Calculated band gap, surface energy and mean nearest-neighbour distance of films with (110) faces that contain arsenic

The table lists band gap, surface energy and mean nearest-neighbour distance for 8 films with (110) faces that contain arsenic. All values were obtained from PBEsol calculations in VASP.

```
crystal,crystal structure,film,band gap (eV),surface energy (J/m²),mean nearest-neighbour distance (Å)
InAs(110),zinc blende,4.3 Å,1.5,0.456,2.59
MgSiAs2(110),I-42d,4.2 Å,1.1,0.621,2.35
In2AsP(110),I-42d,6.3 Å,0.4,0.651,2.56
BeSiAs2(110),I-42d,11.3 Å,0.3,1.002,2.26
YScAs2(110),P4/mmm,8.4 Å,0.0,0.750,2.74
ErAs(110),rock salt,4.0 Å,0.0,1.113,2.76
NbAs2(110),I4/mmm,4.8 Å,0.0,1.058,2.61
LiRh2As(110),Heusler,8.3 Å,0.0,1.238,2.48
```

- Surface energies range from 0.456 J/m² for InAs(110) to 1.238 J/m² for LiRh2As(110).
- A higher surface energy mostly goes with a smaller band gap, though not in every case.
- For BeSiAs2(110) and YScAs2(110), the trend is reversed: 1.002 J/m² against 0.750 J/m² in surface energy, but 0.3 eV against 0.0 eV in band gap, so the band gap of BeSiAs2(110) is larger.